Density of states near the Fermi level and work function of films with (110) faces

The table lists the density of states near the Fermi level and work function of 10 films with (110) faces. All values were calculated with PBE in CP2K 2026.2. Before these calculations, the structures were relaxed with another method. That method was PBEsol.

```
crystal        crystal structure   film  DOS within 0.2 eV of the Fermi level (states/eV per atom)  work function (eV)
Ti(110)                      fcc  8.6 Å                                                      1.435                 3.1
TiN(110)               rock salt  7.4 Å                                                      0.503                 3.0
Li3Au(110)                 Fm-3m  6.6 Å                                                      0.375                 3.4
RuO2(110)                   Pa-3  5.1 Å                                                      0.614                 4.8
WMoN(110)                   Imma  7.4 Å                                                      0.588                 4.3
Li2ScAg2(110)               C2/m  6.9 Å                                                      0.689                 2.9
ZrRu(110)              CsCl type  4.6 Å                                                      0.684                 4.1
ZrTiN2(110)               P4/mmm  4.4 Å                                                      0.532                 2.3
Ni2Mo(110)                  Immm  4.2 Å                                                      0.976                 4.9
LaO(110)               rock salt  5.4 Å                                                      0.682                 2.4
```

No clear link between the density of states near the Fermi level and the work function appears in this table. No crystal in the table has a density of states near the Fermi level above that of Ti(110), which is 1.435 states/eV per atom. None has a density of states near the Fermi level below that of Li3Au(110), which is 0.375 states/eV per atom.